### Computed density and lattice parameter a of selected crystals of space group P3_121

This table collects calculated density and lattice parameter a for 7 crystals of space group P3_121. The calculations were carried out in SevenNet 0.13.0 with SevenNet-0+D3(BJ). The mean atomic mass is fixed by the formula, so it is not one of the calculated results.

| crystal | density (g/cm³) | a (Å) | mean atomic mass (u) |
|---|---|---|---|
| CdTe | 6.494 | 4.428 | 120 |
| GaPO4 | 3.520 | 4.912 | 27 |
| SiO2 | 2.635 | 4.915 | 20 |
| GaAsO4 | 4.174 | 4.995 | 35 |
| AlAsO4 | 3.368 | 5.000 | 28 |
| InAsO4 | 4.680 | 5.047 | 42 |
| SnO2 | 5.281 | 5.129 | 50 |

For these crystals, the lattice parameter a and the mean atomic mass seem to vary independently of each other.